### Results for point defects in crystals that contain antimony: distance to the site's neighbours and density of states near the Fermi level

The table below lists 6 point defects in crystals that contain antimony with their distance to the site's neighbours and density of states near the Fermi level. All values were calculated with PBEsol in VASP 6.6.1.

| crystal | crystal structure | defect | mean distance to neighbours (Å) | DOS within 0.4 eV of the Fermi level (states/eV per atom) |
|---|---|---|---|---|
| TiSb2 | I4/mcm | Ge-doped, cell of 24 atoms | 2.8406 | 0.42 |
| NiSbS | P2_13 | Cl-doped, cell of 24 atoms | 2.5062 | 0.42 |
| InSb | I-4m2 | 6.25% Hg, −1% biaxial strain in the (001) plane | 3.0201 | 0.43 |
| Al2B3Sb5 | Imm2 | 20% Te | 2.3066 | 0.18 |
| FeSb | Cmcm | P-doped, cell of 32 atoms | 2.3428 | 0.85 |
| NiSb | NiAs type | 25% Fe | 2.5573 | 0.65 |

The distance to the site's neighbours is largest for InSb with 6.25% Hg (3.0201 Å) and smallest for Al2B3Sb5 with 20% Te (2.3066 Å). Knowing the density of states near the Fermi level of a crystal here does not tell you much about its distance to the site's neighbours.